Below, the table shows the maximum atomic spin moment and gap between filled and empty levels of 6 point defects in crystals that contain bismuth, as we calculate them with LAK in VASP. Before these calculations, we relax the crystal structures with PBEsol.

```json
[
  {"crystal": "BiSbTe2S", "crystal structure": "–", "defect": "12.5% P, sheet", "max. spin moment of an atom (μB)": 0.1, "gap between filled and empty levels (eV)": 0.0},
  {"crystal": "Na2NbBiO6", "crystal structure": "R3", "defect": "Na vacancy (site 1 of 2), cell of 29 atoms", "max. spin moment of an atom (μB)": 0.1, "gap between filled and empty levels (eV)": 0.0},
  {"crystal": "Bi2SO2", "crystal structure": "I4/mmm", "defect": "N-doped, cell of 25 atoms", "max. spin moment of an atom (μB)": 0.1, "gap between filled and empty levels (eV)": 0.0},
  {"crystal": "BiSbTe2Se", "crystal structure": "–", "defect": "Si-doped, sheet, cell of 20 atoms", "max. spin moment of an atom (μB)": 0.2, "gap between filled and empty levels (eV)": 0.2},
  {"crystal": "NbSi2BiO8", "crystal structure": "I-4m2", "defect": "P-doped, cell of 36 atoms", "max. spin moment of an atom (μB)": 0.3, "gap between filled and empty levels (eV)": 0.6},
  {"crystal": "BiSbSe3", "crystal structure": "–", "defect": "Ti-doped, sheet, cell of 20 atoms", "max. spin moment of an atom (μB)": 0.9, "gap between filled and empty levels (eV)": 0.4}
]
```

The gap between filled and empty levels and the maximum atomic spin moment mostly rise together: a larger gap between filled and empty levels usually comes with a larger maximum atomic spin moment. Compared with Ti-doped BiSbSe3, P-doped NbSi2BiO8 goes against the trend. It has a larger gap between filled and empty levels, 0.6 eV instead of 0.4 eV, and still its maximum atomic spin moment of 0.3 μB is smaller than the 0.9 μB of Ti-doped BiSbSe3.